# Calculated values of minimum direct gaps for crystals of space group Pm-3m

Calculations with G0W0@PBE in VASP yield the minimum direct gaps for 12 crystals of space group Pm-3m. These values make up the table. The structures used here come from an earlier relaxation with PBEsol. No calculation enters the mean atomic mass. It is derived from the formula of each crystal.

| crystal | mean atomic mass (u) | minimum direct gap (eV) |
|---|---|---|
| Ba4Te3Se | 126.4 | 2.53 |
| Sr3PCl3 | 57.2 | 2.86 |
| SrCd3F8 | 48.1 | 6.19 |
| Mg3SbH3 | 28.2 | 2.55 |
| Sr3BiN | 97.2 | 0.54 |
| ScAl3N4 | 22.7 | 3.55 |
| YAl3N4 | 28.2 | 2.60 |
| Mg3PH3 | 15.3 | 3.78 |
| Ca3AsI3 | 82.3 | 2.45 |
| Ca3ZnO4 | 31.2 | 2.53 |
| Mg3NF3 | 20.6 | 6.43 |
| Ca3PCl3 | 36.8 | 3.45 |

The mean atomic mass and the minimum direct gap broadly run in opposite directions. Compare SrCd3F8 with Mg3SbH3. The mean atomic mass is 48.1 u for SrCd3F8 and 28.2 u for Mg3SbH3. The minimum direct gap, however, is 6.19 eV for SrCd3F8 and 2.55 eV for Mg3SbH3, so it is larger for SrCd3F8. The comparison of Sr3PCl3 and Ca3ZnO4 likewise runs against the tendency. Sr3PCl3 has a mean atomic mass of 57.2 u, which is higher than the 31.2 u of Ca3ZnO4. Its minimum direct gap of 2.86 eV is nevertheless larger than the 2.53 eV of Ca3ZnO4.